The following table gives calculated values for 17 films that contain silver. The density of states near the Fermi level and surface energy were computed with PBEsol, and all runs were performed with GPAW 26.7.0.

| crystal | crystal structure | film | DOS within 0.2 eV of the Fermi level (states/eV per atom) | surface energy (J/m²) |
|---|---|---|---|---|
| AgAu2Sn(11-20) | P-6m2 | 8.4 Å | 0.263 | 0.56 |
| Al3CuAg(11-20) | P3m1 | 8.4 Å | 0.334 | 0.98 |
| AgInTe2(11-20) | R-3m | 8.4 Å | 0.340 | 0.44 |
| Ag2Pd(100) | C2/m | 12.7 Å | 0.347 | 1.57 |
| Al3Ag(001) | C2/m | 9.6 Å | 0.364 | 1.04 |
| MgAg3(100) | I4/mmm | 10.2 Å | 0.394 | 1.15 |
| Cu2Ag(11-20) | P-3m1 | 5.4 Å | 0.412 | 1.43 |
| Li3Ag(0001) | P6_3/mmc | 7.0 Å | 0.539 | 0.72 |
| NiCuAgSn(100) | Pmn2_1 | 6.5 Å | 0.546 | 1.17 |
| Ag3O4(010) | P2_1/c | 13.8 Å | 0.577 | 1.06 |
| NaLaZn2Ag2(010) | Cm | 7.0 Å | 0.637 | 0.90 |
| Ti2AlCo4Ag(100) | Cmmm | 9.1 Å | 0.660 | 2.49 |
| TiAl5AgW2(010) | Fmm2 | 13.5 Å | 0.706 | 1.84 |
| AgAuPt2(010) | C2/m | 8.4 Å | 0.803 | 1.81 |
| AgW3(010) | Cmmm | 4.4 Å | 1.047 | 2.51 |
| Hf2Ag(001) | I4/mmm | 11.8 Å | 1.435 | 2.98 |
| AlCoAg(100) | I4mm | 4.3 Å | 1.514 | 2.03 |

At the upper end of the range, Hf2Ag(001) reaches a surface energy of 2.98 J/m². At the lower end stands AgInTe2(11-20), with 0.44 J/m². A higher density of states near the Fermi level is, for the most part, accompanied by a higher surface energy. This does not hold for NaLaZn2Ag2(010) and Ag2Pd(100). The density of states near the Fermi level is 0.637 states/eV per atom for NaLaZn2Ag2(010) and 0.347 states/eV per atom for Ag2Pd(100), while the surface energy is 0.90 J/m² and 1.57 J/m², so the surface energy of NaLaZn2Ag2(010) is lower.